Using r2SCAN as implemented in VASP, we computed the density of states near the Fermi level and substitution energy of 7 cadmium-doped crystals. The table below summarizes these values.

| crystal | crystal structure | defect | DOS within 0.4 eV of the Fermi level (states/eV per atom) | substitution energy (eV) |
|---|---|---|---|---|
| GaInTe2 | R-3m | Cd-doped, cell of 52 atoms | 0.38 | −0.1 |
| Al3Cu | P4/mmm | Cd-doped, cell of 32 atoms | 0.33 | 0.8 |
| CuAg | R-3m | Cd-doped, cell of 32 atoms | 0.29 | −0.4 |
| NaCu2 | cubic Laves | Cd-doped, cell of 24 atoms | 0.28 | −0.2 |
| In3Pd2 | P-3m1 | Cd-doped, cell of 30 atoms | 0.27 | 0.2 |
| Cu3PTe4 | I-42m | Cd-doped, cell of 32 atoms | 0.26 | −0.2 |
| Pd5GeSn | P4/mmm | Cd-doped, cell of 28 atoms | 0.24 | 0.6 |

Across these crystals, knowing the density of states near the Fermi level says little about the substitution energy. The highest substitution energy in the table belongs to Cd-doped Al3Cu (0.8 eV), and the lowest belongs to Cd-doped CuAg (−0.4 eV).